This table covers 12 point defects in crystals that contain chromium. The columns give change in volume per atom and distance to the site's neighbours, calculated with PET-MAD-S 1.6 in UPET.

| crystal | crystal structure | defect | change in volume (%) | mean distance to neighbours (Å) |
|---|---|---|---|---|
| Cr2Al | I4/mmm | 20% Si | −2.3 | 2.6801 |
| Cr3Ir | Pm-3n | 25% Ru | −0.2 | 2.5460 |
| CrMoCN | P-6m2 | O-doped, cell of 32 atoms | −0.1 | 2.1620 |
| Cr3Ga | Pm-3n | 12.5% Ge | −0.1 | 2.5346 |
| NbCrN | P4/nmm | 25% Cu, −1.2% biaxial strain in the (001) plane | 0.2 | 2.1746 |
| CrWN2 | Pmm2 | 25% Nb, −1.6% biaxial strain in the (001) plane | 0.2 | 2.1415 |
| HfCrFe2 | P4/mmm | 12.5% Zr | 0.2 | 2.8125 |
| Cr3Si | Pm-3n | 12.5% Ga | 0.6 | 2.5336 |
| Cr3Ge | Pm-3n | 8.33% V | 1.3 | 2.6640 |
| Cr2AlC | P6_3/mmc | 12.5% In | 1.6 | 2.7751 |
| CrMo3C2N2 | P-3m1 | S-doped, cell of 32 atoms | 3.0 | 2.3292 |
| ThCr2B6 | Immm | 8.33% F | 4.3 | 2.0620 |

In this table, the distance to the site's neighbours does not follow the change in volume per atom in any clear way. Of the crystals in the table, 4 contain nitrogen. Mean distance to the site's neighbours of this group: 2.2018 Å. Mean distance to the site's neighbours of the others: 2.5760 Å. HfCrFe2 with 12.5% Zr has the largest distance to the site's neighbours in the table, 2.8125 Å. The smallest distance to the site's neighbours belongs to ThCr2B6 with 8.33% F, with 2.0620 Å.